Crystals that contain nitrogen: density and maximum zone-centre phonon frequency without LO shift

Calculations with r2SCAN in the unnamed code gave the density and maximum zone-centre phonon frequency without LO shift of 7 crystals that contain nitrogen, which are listed here.

```
crystal,density (g/cm³),"max. phonon at Γ, no LO shift (cm⁻¹)"
HfN (rock salt),13.796,493
TaNbN2 (Imm2),11.576,596
Sc4InN5 (I4/mmm),5.199,648
NbAlN2 (P-3m1),6.366,719
Al2GaBN4 (Pm),4.183,924
Si3Ge2SnN8 (Pm),4.596,1047
Ba2H3Se6N (P-62m),4.295,2345
```

HfN shows the highest density, 13.796 g/cm³, while Al2GaBN4 shows the lowest density, 4.183 g/cm³. The density is mostly lower where the maximum zone-centre phonon frequency without LO shift is higher, though not in every case. The tendency does not hold for NbAlN2 and Sc4InN5. The maximum zone-centre phonon frequency without LO shift of NbAlN2 is higher, 719 cm⁻¹ against 648 cm⁻¹, but its density, 6.366 g/cm³, is higher than that of Sc4InN5, 5.199 g/cm³.